Table of density and bulk modulus for crystals that contain gallium

For 8 crystals that contain gallium, the density and bulk modulus were computed with LDA using SIESTA 5.4.2, and the results are collected in the following table.

```
crystal     structure  density (g/cm³)  bulk modulus (GPa)
LiGaS2           P3m1             3.05                  48
AlGaS3            R-3             3.70                 103
Ga2CS            P3m1             4.88                  99
YGaN2           P-4m2             5.44                 141
GaInAs2         P-4m2             5.52                  65
GaCuO2       P6_3/mmc             6.46                 173
GaPd        CsCl type            10.40                 174
Ga2Pt    antifluorite            10.90                 138
```

The lowest density was calculated for LiGaS2, 3.05 g/cm³, whereas Ga2Pt reaches the highest density in the set, 10.90 g/cm³. When the crystals are compared in pairs, the one with the higher bulk modulus usually also has the higher density. This does not hold for AlGaS3 compared with GaInAs2. With a higher bulk modulus, 103 GPa versus 65 GPa, AlGaS3 nonetheless has a lower density, 3.70 g/cm³ versus 5.52 g/cm³. For GaCuO2 and Ga2Pt, the tendency is not followed either. GaCuO2 is found to have the higher bulk modulus of the two (173 GPa and 138 GPa, respectively), whereas the density calculated for GaCuO2 (6.46 g/cm³) is lower than that calculated for Ga2Pt (10.90 g/cm³). The 3 crystals that contain sulfur have a mean density of 3.88 g/cm³, against 7.74 g/cm³ for the rest. A comparison of GaCuO2 and GaPd shows that a similar bulk modulus (173 GPa, 174 GPa) does not imply a similar density (6.46 g/cm³, 10.40 g/cm³).